For 16 crystals of three elements, the formation energy, Debye temperature and Young's modulus were calculated in UPET 0.3.1 with PET-OMAD-S, and the table collects the results.

| crystal | formation energy (eV/atom) | elastic Debye temperature (K) | Young's modulus (GPa) |
|---|---|---|---|
| Sc4SeS3 (Pm-3m) | −1.9298 | 458 | 138.0 |
| Sc3AlN4 (P-6m2) | −1.7429 | 667 | 204.6 |
| HfTaC2 (C2/m) | −0.9001 | 511 | 418.5 |
| YCuAs2 (P4/nmm) | −0.8746 | 311 | 109.3 |
| MgHf2B6 (R-3m) | −0.7280 | 721 | 431.8 |
| Cd2SeS (Pmn2_1) | −0.5960 | 191 | 41.8 |
| Al3Ru4Ge (Im-3m) | −0.5921 | 484 | 268.4 |
| Cd2TeSe (Cm) | −0.4573 | 165 | 37.4 |
| Cd2PCl (R3m) | −0.3333 | 176 | 30.1 |
| TaNbTe8 (P422) | −0.2980 | 198 | 61.7 |
| Ba3ZnCd2 (P-3m1) | −0.2218 | 157 | 33.9 |
| Mg4ZnSb (R-3m) | −0.1575 | 310 | 60.4 |
| ZnGeAs2 (I-42d) | −0.1284 | 309 | 93.0 |
| HfSi2Ge3 (Cm) | 0.0317 | 258 | 73.3 |
| AgPtRu3 (R3m) | 0.2342 | 373 | 273.0 |
| GePbC2 (P-4m2) | 1.0206 | 409 | 197.3 |

Where the Young's modulus was higher, the Debye temperature was usually higher too. This did not hold for HfSi2Ge3 and Mg4ZnSb. HfSi2Ge3 had a higher Young's modulus (73.3 GPa, against 60.4 GPa for Mg4ZnSb), and yet its Debye temperature was lower: 258 K against 310 K. Of all entries, the Young's modulus was highest for MgHf2B6 (431.8 GPa) and lowest for Cd2PCl (30.1 GPa).